Using the unnamed code and PBEsol, the band gap, surface energy and electron affinity were calculated for 14 films that contain sulfur. The results are tabulated below.

\begin{tabular}{lrrrrr}
\hline
crystal & crystal structure & film & band gap (eV) & surface energy (J/m²) & electron affinity (eV) \\
\hline
YS2(010) & C2/m & 4.3 Å & 2.1 & 0.662 & 3.393 \\
GaAg2BS4(100) & I-4 & 5.5 Å & 1.3 & 0.524 & 4.108 \\
ZnS(11-20) & P6\_3mc & 9.5 Å & 2.5 & 0.507 & 3.573 \\
Sr2MgB2S6(100) & C2/m & 14.5 Å & 1.5 & 0.499 & 2.989 \\
CuSbS2(100) & Pnma & 9.0 Å & 0.3 & 0.455 & 4.812 \\
Pb2SeS(110) & P2/m & 7.4 Å & 0.8 & 0.435 & 4.241 \\
AgGaS2(110) & I-42d & 18.0 Å & 1.4 & 0.431 & 4.514 \\
PbSnS2(10-10) & R-3m & 8.3 Å & 0.4 & 0.415 & 4.168 \\
InAgS2(010) & Pna2\_1 & 4.1 Å & 1.9 & 0.365 & 3.959 \\
Zn2CdHgS4(11-20) & P3m1 & 5.9 Å & 2.0 & 0.358 & 4.021 \\
InBiS2(010) & P2\_1/m & 11.1 Å & 0.3 & 0.328 & 4.766 \\
PbSO3(010) & P2\_1/m & 5.3 Å & 3.3 & 0.301 & 2.916 \\
SrS3(010) & Aea2 & 8.1 Å & 1.4 & 0.294 & 3.612 \\
Ag2SnSeS2(100) & Cmc2\_1 & 6.1 Å & 1.4 & 0.203 & 4.348 \\
\hline
\end{tabular}

The electron affinities and band gaps broadly run against each other: where the electron affinity is larger, the band gap is mostly smaller. The trend does not hold for AgGaS2(110) and PbSnS2(10-10). Although the electron affinity of AgGaS2(110) is larger (4.514 eV compared with 4.168 eV), its band gap of 1.4 eV is larger than the 0.4 eV of PbSnS2(10-10). Likewise, ZnS(11-20) has a larger electron affinity than Sr2MgB2S6(100) (3.573 eV and 2.989 eV, respectively), but a larger band gap (2.5 eV and 1.5 eV).